# Computed maximum atomic spin moment and maximum gap near the Fermi level of point defects in crystals that contain magnesium

Calculated values of the maximum atomic spin moment and maximum gap near the Fermi level are reported for 12 point defects in crystals that contain magnesium. All calculations were performed with VASP 6.6.1 at the r2SCANh level. Structural relaxation was performed separately, using PBEsol, before the properties were computed.

```
crystal    crystal structure                                              defect  max. spin moment of an atom (μB)  max. gap near the Fermi level (eV)
MgHgTeSe                P3m1                    O interstitial, cell of 37 atoms                              0.00                                0.77
MgCdSeS                  R3m                    H interstitial, cell of 29 atoms                              0.10                                2.31
MgCdSn2O6                 R3                                              25% Al                              0.13                                2.93
MgZnO2                 I-42d    25% Li, +0.75% biaxial strain in the (001) plane                              0.16                                3.48
MgCdTe2                 P3m1                        Mg vacancy, cell of 35 atoms                              0.18                                1.87
MgCdS2                  P3m1                          Ag-doped, cell of 36 atoms                              0.19                                2.29
Mg2SnO4               spinel                          In-doped, cell of 28 atoms                              0.20                                2.89
MgZnTe2                 P3m1  11.1% In, −0.8% biaxial strain in the (0001) plane                              0.23                                1.41
Mg3ZnO4                 R-3m                        Zn vacancy, cell of 31 atoms                              0.24                                4.77
MgSe             zinc blende                          Au-doped, cell of 54 atoms                              0.28                                2.39
Mg2TiO4                 Imma          Mg vacancy (4-fold site), cell of 27 atoms                              0.51                                1.82
MgZn4CdO6               Pmm2                          Cu-doped, cell of 24 atoms                              0.72                                1.49
```

No clear relation between maximum atomic spin moment and maximum gap near the Fermi level is apparent in this set. With 4.77 eV, the maximum gap near the Fermi level of the Zn vacancy in Mg3ZnO4 is the largest in the set. The smallest maximum gap near the Fermi level, 0.77 eV, is calculated for the O interstitial in MgHgTeSe.